Here is what I got for 6 nitrogen-doped crystals. The table lists their gap between filled and empty levels and maximum atomic spin moment, all calculated with HSE06 in VASP 6.6.1. The structures were relaxed beforehand with PBE+D3(BJ), not with the method used for these values.

| crystal | crystal structure | defect | gap between filled and empty levels (eV) | max. spin moment of an atom (μB) |
|---|---|---|---|---|
| SnSeS | P3m1 | N-doped, cell of 24 atoms | 0.666 | 0.59 |
| PtSnSe2S2 | P3m1 | N-doped, cell of 24 atoms | 0.529 | 0.62 |
| SnS2 | P6_3mc | N-doped, cell of 24 atoms | 1.536 | 0.60 |
| GaInTeSe | R3m | N-doped, +1% biaxial strain in the (0001) plane, cell of 28 atoms | 0.000 | 0.12 |
| Sn2Se3S | P3m1 | N-doped, cell of 24 atoms | 0.366 | 0.54 |
| TiSnS4 | P-3m1 | N-doped, −0.8% biaxial strain in the (0001) plane, cell of 24 atoms | 0.409 | 0.33 |

N-doped PtSnSe2S2 has the largest maximum atomic spin moment in the table at 0.62 μB, and N-doped GaInTeSe has the smallest maximum atomic spin moment at 0.12 μB. In general, the gap between filled and empty levels and the maximum atomic spin moment go up together here. Where the gap between filled and empty levels is larger, the maximum atomic spin moment tends to be larger too. I'd point to N-doped SnSeS and N-doped PtSnSe2S2 as one exception. The gap between filled and empty levels is 0.666 eV for N-doped SnSeS and 0.529 eV for N-doped PtSnSe2S2, while the maximum atomic spin moment is 0.59 μB for N-doped SnSeS and 0.62 μB for N-doped PtSnSe2S2, so the maximum atomic spin moment of N-doped SnSeS is smaller despite its larger gap between filled and empty levels.